Density of states near the Fermi level and defect formation energy of point defects in crystals that contain lanthanum

The values in this table were calculated, not taken from elsewhere: density of states near the Fermi level and defect formation energy for 9 point defects in crystals that contain lanthanum, from PBEsol runs in the unnamed plane-wave code.

| crystal | crystal structure | defect | DOS within 0.4 eV of the Fermi level (states/eV per atom) | defect formation energy (eV) |
|---|---|---|---|---|
| LaGa3Cu | I4mm | La vacancy, cell of 24 atoms | 0.4 | 4.3 |
| La2Al2I | P6_3/mmc | I vacancy, cell of 39 atoms | 0.6 | 4.0 |
| LaIr3 | R-3m | Ir-on-La antisite (16-fold site), cell of 36 atoms | 1.0 | 2.2 |
| LaYZn5Pd5 | P3m1 | Pd vacancy (next to 6 Pd and 2 Zn), cell of 35 atoms | 0.4 | 1.8 |
| LaFeSi | P4/nmm | Fe vacancy, cell of 23 atoms | 0.9 | 1.5 |
| LaPt2Si2 | I4/mmm | C interstitial, cell of 26 atoms | 0.4 | 0.6 |
| La2ZnPd2Sn | Pc | Pd-on-Sn antisite, cell of 24 atoms | 0.7 | 0.3 |
| LiLaIn6 | P4/mmm | La-on-Li antisite, cell of 32 atoms | 0.5 | −1.1 |
| La2CuIr4Si3 | P-4m2 | O interstitial, cell of 31 atoms | 0.5 | −2.0 |

Of all the crystals in the table, the La vacancy in LaGa3Cu came out with the highest defect formation energy, 4.3 eV, while the O interstitial in La2CuIr4Si3 came out with the lowest defect formation energy, −2.0 eV. I could not see any clear link between the density of states near the Fermi level and the defect formation energy in these results. The defects were neutral, and their energies were for atoms exchanged with the pure elements.